The values in the table were not taken from experiment but calculated with PET-OMat-S in UPET: they gave the density and lattice parameter a of 11 crystals of space group I4/mcm that contain tin. The column for mean atomic mass did not come from the calculations. It was worked out from the formula.

```
crystal,density (g/cm³),a (Å),mean atomic mass (u)
TaSn2,10.13,7.091,139
RuSn2,9.33,6.453,113
CuSn2,7.86,6.825,100
MgRuSn4,7.46,6.866,100
CoSn2,8.82,6.384,99
MnSn2,8.36,6.628,97
TiSn2,6.92,6.941,95
KSn2Br5,4.14,8.487,85
CsSn2Cl5,3.44,8.245,68
Fe5SnB2,7.63,5.509,52
SrSnO3,6.14,5.745,51
```

In this set, the density ranged from 3.44 g/cm³ for CsSn2Cl5 to 10.13 g/cm³ for TaSn2. On the whole, the mean atomic mass was higher where the density was higher. This did not hold for MnSn2 and MgRuSn4. Although the density was higher for MnSn2 (8.36 g/cm³) than for MgRuSn4 (7.46 g/cm³), the mean atomic mass of MnSn2 (97 u) was lower than that of MgRuSn4 (100 u). The crystal MgRuSn4 was the less dense of the two, although its atoms were heavier than those of MnSn2. The reason was that they took up more room: the volume per atom was 22.282 Å³ against 19.346 Å³. Since density is the mean atomic mass divided by the volume per atom, the extra volume more than offset the extra mass.